# Energy above the bulk and mean nearest-neighbour distance of sheets that contain sulfur

This entry holds the energy above the bulk and mean nearest-neighbour distance of 12 sheets that contain sulfur, as calculated with vdW-DF-cx in SIESTA.

\begin{tabular}{lrrr}
\hline
crystal & form & energy above the bulk (J/m²) & mean nearest-neighbour distance (Å) \\
\hline
WSeS & single layer & 0.43 & 2.468 \\
TaWTe2S2 & 2 layers & 0.55 & 2.547 \\
Nb2PdS6 & 2 layers & 0.44 & 2.413 \\
PtSnSe3S & single layer & 0.43 & 2.519 \\
PtSnS4 & single layer & 0.39 & 2.443 \\
WMoS4 & 2 layers & 0.46 & 2.411 \\
Sn3S2 & single layer & 0.51 & 2.609 \\
Al2CuS4 & 2 layers & 0.86 & 2.285 \\
Sc2Ge2S5 & single layer & 0.36 & 2.599 \\
CoSBr & 2 layers & 0.37 & 2.287 \\
HfSnS4 & 2 layers & 0.39 & 2.563 \\
VSnS4 & 2 layers & 0.42 & 2.394 \\
\hline
\end{tabular}

Al2CuS4 has the highest energy above the bulk here, at 0.86 J/m², and Sc2Ge2S5 the lowest, at 0.36 J/m². Sorting by energy above the bulk does not bring the mean nearest-neighbour distances into any recognisable order.